The table holds 8 crystals that contain oxygen. It lists their formation energy and density. VASP was used to compute these with PBEsol. The mean atomic mass is not a calculated result. It follows from the formula. Some of these crystals exist only on paper. Whether all of them can be made is not shown by such calculations.

\begin{tabular}{lrrr}
\hline
crystal & formation energy (eV/atom) & density (g/cm³) & mean atomic mass (u) \\
\hline
Mg4HfTiO8 (P222\_1) & -3.07 & 4.80 & 32 \\
ZrHfSn2O8 (I-4) & -2.63 & 7.79 & 53 \\
AlBiO3 (R3c) & -2.21 & 8.58 & 57 \\
ZrNbGe2O6 (Pmm2) & -2.12 & 5.26 & 43 \\
CuScO2 (R3m) & -2.12 & 4.72 & 35 \\
Mg3Zn4O7 (Cm) & -2.00 & 4.47 & 32 \\
LiNiO2 (P-4m2) & -1.08 & 4.15 & 24 \\
Rb2SeS2N2O3 (Pm) & -0.51 & 2.85 & 39 \\
\hline
\end{tabular}

The density ranges from 2.85 g/cm³ to 8.58 g/cm³. The low end is Rb2SeS2N2O3. The high end is AlBiO3. The density mostly falls as the formation energy grows. A few crystals may break this pattern. An exception: AlBiO3 has a formation energy of −2.21 eV/atom, above the −3.07 eV/atom of Mg4HfTiO8. Its density, 8.58 g/cm³, is higher than the 4.80 g/cm³ of Mg4HfTiO8.